The 7 zinc-doped crystals in the table below were calculated with PBEsol in VASP, and for each we give the maximum gap near the Fermi level and substitution energy.

```
crystal      crystal structure                                                             defect  max. gap near the Fermi level (eV)  substitution energy (eV)
AlGa3In2N6                P3m1                                         Zn-doped, cell of 48 atoms                                 0.6                     0.543
ScAl3In2N6                P3m1                                         Zn-doped, cell of 36 atoms                                 0.8                     0.665
AlCuGeSe4                  I-4                                         Zn-doped, cell of 35 atoms                                 0.9                     1.200
K2Ag2SiGeO6                 C2                                         Zn-doped, cell of 36 atoms                                 1.1                    −0.456
Al2Ga3InN6               P-4m2                                         Zn-doped, cell of 48 atoms                                 1.5                     0.726
AlGaO3                       –                                  Zn-doped, sheet, cell of 35 atoms                                 2.2                     1.814
LiCl                      R-3m  Zn-doped, +1% biaxial strain in the (111) plane, cell of 32 atoms                                 3.7                     3.921
```

As a rule, though not a strict one, the substitution energy increases along with the maximum gap near the Fermi level. The trend does not hold for Zn-doped K2Ag2SiGeO6 and Zn-doped ScAl3In2N6. Although the maximum gap near the Fermi level of Zn-doped K2Ag2SiGeO6 is larger (1.1 eV versus 0.8 eV), its substitution energy (−0.456 eV) is lower than that of Zn-doped ScAl3In2N6 (0.665 eV). The substitution energy ranges from −0.456 eV for Zn-doped K2Ag2SiGeO6 to 3.921 eV for Zn-doped LiCl. The energies below are for neutral defects, where atoms are exchanged with the pure elements.